# Computed effective hole mass, volume per atom and effective electron mass across crystals that contain tantalum

This table gives the effective hole mass, volume per atom and effective electron mass of 6 crystals that contain tantalum as calculated with PBEsol in VASP 6.6.1.

| crystal | hole mass (mₑ) | volume per atom (Å³) | electron mass (mₑ) |
|---|---|---|---|
| ScTaPb2O6 (Imm2) | 0.5 | 13.579 | 0.32 |
| ScTaPb2O6 (C2/m) | 0.7 | 13.228 | 0.30 |
| LaTaSn2O6 (C2/m) | 1.0 | 15.327 | 0.41 |
| CaLi4Ta4PbO14 (Cmmm) | 1.0 | 11.764 | 0.43 |
| Ta3NbAl4O16 (Immm) | 1.6 | 10.340 | 0.86 |
| TaNbAg2O6 (R32) | 1.6 | 11.939 | 0.45 |

In the volume per atom column, the top value is found for LaTaSn2O6 and the bottom value for Ta3NbAl4O16, 15.327 Å³ and 10.340 Å³ respectively. In most pairs of crystals, the one with the larger effective electron mass has the smaller volume per atom. The effective electron mass of LaTaSn2O6 is larger than that of ScTaPb2O6 (C2/m), 0.41 mₑ compared with 0.30 mₑ, and still its volume per atom is larger: 15.327 Å³ for LaTaSn2O6, 13.228 Å³ for ScTaPb2O6 (C2/m). Whether each of these crystals can actually be made is not something these calculations answer. Some of them exist only on paper.